Crystals that contain germanium: densities of states near the Fermi level

This report covers 9 crystals that contain germanium. Their densities of states near the Fermi level were obtained from r2SCAN+rVV10 calculations carried out with VASP 6.6.1. Before these calculations, the structures had already been relaxed with PBEsol. The mean atomic mass in the table is not a result of the calculations but follows directly from the formula.

```
crystal      structure  mean atomic mass (u)  DOS within 0.2 eV of the Fermi level (states/eV per atom)
Ge2SnPb3          P3m1                 147.6                                                      0.181
YAuGe           P6_3mc                 119.5                                                      0.239
Pd3Pt3Si2Ge        P-6                 114.8                                                      0.175
LaIrGe3           I4mm                 109.8                                                      0.270
Ge3Sn              R3m                  84.1                                                      0.036
Ru4Si3Ge            Pm                  70.1                                                      0.640
TiW2Si5Ge         I4mm                  69.8                                                      0.218
MoSiGe            I4mm                  65.6                                                      0.085
ZrSi4Ge5         I-4m2                  56.7                                                      0.211
```

In the density of states near the Fermi level column the two ends are Ru4Si3Ge and Ge3Sn: Ru4Si3Ge has the highest density of states near the Fermi level with 0.640 states/eV per atom, and Ge3Sn the lowest density of states near the Fermi level with 0.036 states/eV per atom. Taken side by side, the mean atomic mass and the density of states near the Fermi level of these crystals scatter without a clear pattern. The mean atomic mass of Ru4Si3Ge (70.1 u) is very close to that of TiW2Si5Ge (69.8 u), while the density of states near the Fermi level is clearly different: 0.640 states/eV per atom for Ru4Si3Ge and 0.218 states/eV per atom for TiW2Si5Ge.